## Density of states near the Fermi level, distance to the site's neighbours, change in volume per atom and substitution energy for point defects in crystals that contain boron

For 17 point defects in crystals that contain boron, the density of states near the Fermi level, distance to the site's neighbours, change in volume per atom and substitution energy were calculated in the unnamed code at the r2SCAN level and are listed in the table.

```
crystal,crystal structure,defect,DOS within 0.4 eV of the Fermi level (states/eV per atom),mean distance to neighbours (Å),change in volume (%),substitution energy (eV)
LaBC,I4mm,"Ba-doped, cell of 24 atoms",0.37,3.07,2.279,2.1
W2B,I4/mcm,"Mo-doped, cell of 24 atoms",0.51,2.76,-0.052,-0.1
YB2C2,P4/mbm,"Ta-doped, cell of 40 atoms",0.15,2.64,-2.612,3.9
Al2InBSb4,R3m,"Be-doped, cell of 32 atoms",0.10,2.57,0.430,-1.8
ScB2,P6/mmm,"Lu-doped, cell of 54 atoms",0.27,2.55,0.606,0.5
MgB2,P6/mmm,"Sn-doped, cell of 72 atoms",0.21,2.53,0.638,2.5
HfB2,P6/mmm,"Mo-doped, cell of 24 atoms",0.16,2.48,-1.611,2.4
NaPt3B,P6/mmm,"Ga-doped, cell of 30 atoms",0.24,2.41,0.225,0.3
TiNbB2,Amm2,"Mo-doped, cell of 28 atoms",0.35,2.39,-1.040,0.1
MnB2,P6/mmm,"Zn-doped, cell of 24 atoms",0.17,2.33,2.676,2.9
VB2,P6/mmm,"W-doped, cell of 24 atoms",0.37,2.33,1.750,2.0
RuB2,Pmmn,"Ag-doped, cell of 48 atoms",0.26,2.28,0.925,4.9
Co2B,I4/mcm,"Al-doped, cell of 24 atoms",0.68,2.26,4.624,1.6
FeCoNi2B4,Pm,"Al-doped, cell of 32 atoms",0.40,2.21,1.699,1.0
Fe2B,I4/mcm,"C-doped, cell of 24 atoms",0.46,2.17,-0.371,1.8
ThNi2B2C,I4/mmm,"Cu-doped, cell of 30 atoms",0.49,2.17,0.604,0.7
WB3,R-3m,"C-doped, cell of 32 atoms",0.12,1.66,-0.403,1.5
```

At the two ends of the distance to the site's neighbours range are Ba-doped LaBC, with 3.07 Å, and C-doped WB3, with 1.66 Å. No clear trend connects the distance to the site's neighbours with the density of states near the Fermi level here. The mean distance to the site's neighbours is 2.63 Å for the 3 crystals that contain carbon and 2.35 Å for all others. The distance to the site's neighbours hardly separates Ag-doped RuB2 (2.28 Å) from Al-doped Co2B (2.26 Å). The density of states near the Fermi level does, at 0.26 states/eV per atom against 0.68 states/eV per atom. Only neutral defects are considered. Their energies assume atoms are exchanged with the pure elements.